Each row gives density, band gap and lattice parameter a for one of 7 crystals with the cubic perovskite structure. The numbers were calculated with LDA, using GPAW.

| crystal | density (g/cm³) | band gap (eV) | a (Å) |
|---|---|---|---|
| NaMoS3 | 3.6 | 0.000 | 4.649 |
| CaNiH3 | 4.1 | 0.000 | 3.443 |
| NaMoO3 | 5.0 | 0.000 | 3.815 |
| CaGeO3 | 5.2 | 0.980 | 3.712 |
| RbNiF3 | 5.4 | 0.963 | 3.957 |
| CaSnO3 | 5.5 | 2.181 | 3.969 |
| KTaO3 | 7.2 | 2.100 | 3.947 |

Crystals with a higher density mostly have a larger band gap as well. Compare RbNiF3 (density 5.4 g/cm³, band gap 0.963 eV) with CaGeO3 (density 5.2 g/cm³, band gap 0.980 eV). Here the crystal with the higher density has the smaller band gap. KTaO3 has the highest density here (7.2 g/cm³). NaMoS3 has the lowest (3.6 g/cm³).